# Gap between filled and empty levels, change in volume per atom and substitution energy of iridium-doped crystals

Below are gap between filled and empty levels, change in volume per atom and substitution energy of 9 iridium-doped crystals. All values were calculated with r2SCAN in the unnamed code.

\begin{tabular}{lrrrrr}
\hline
crystal & crystal structure & defect & gap between filled and empty levels (eV) & change in volume (\%) & substitution energy (eV) \\
\hline
In2S3 & R-3c & Ir-doped, cell of 30 atoms & 0.79 & -2.466 & 1.087 \\
CdS & zinc blende & Ir-doped, cell of 32 atoms & 0.63 & -1.386 & 3.413 \\
InGaZnO4 & R3m & Ir-doped, cell of 49 atoms & 0.55 & -0.821 & 3.166 \\
SnS & Pnma & Ir-doped, cell of 32 atoms & 0.54 & -1.734 & 2.379 \\
Ta2O5 & Cmmm & Ir-doped, cell of 28 atoms & 0.50 & -0.580 & 9.097 \\
Cu2ZnSnSe4 & I-4 & Ir-doped, cell of 40 atoms & 0.00 & 0.381 & 2.717 \\
Al2Ru & Fddd & Ir-doped, cell of 48 atoms & 0.00 & 0.185 & 0.170 \\
Ti2AlPt2P & R3m & Ir-doped, cell of 24 atoms & 0.00 & -0.322 & 0.321 \\
Zr2InPd2Sb & I-42d & Ir-doped, cell of 24 atoms & 0.00 & 0.142 & -0.078 \\
\hline
\end{tabular}

On the whole, gap between filled and empty levels runs against change in volume per atom: the larger the change in volume per atom, the smaller the gap between filled and empty levels, with exceptions. Compare Ir-doped CdS and Ir-doped SnS. Ir-doped CdS has a larger change in volume per atom (-1.386 % vs -1.734 %), but its gap between filled and empty levels is larger: 0.63 eV vs 0.54 eV.

Each defect is neutral, and its energy is for atoms exchanged with the pure elements.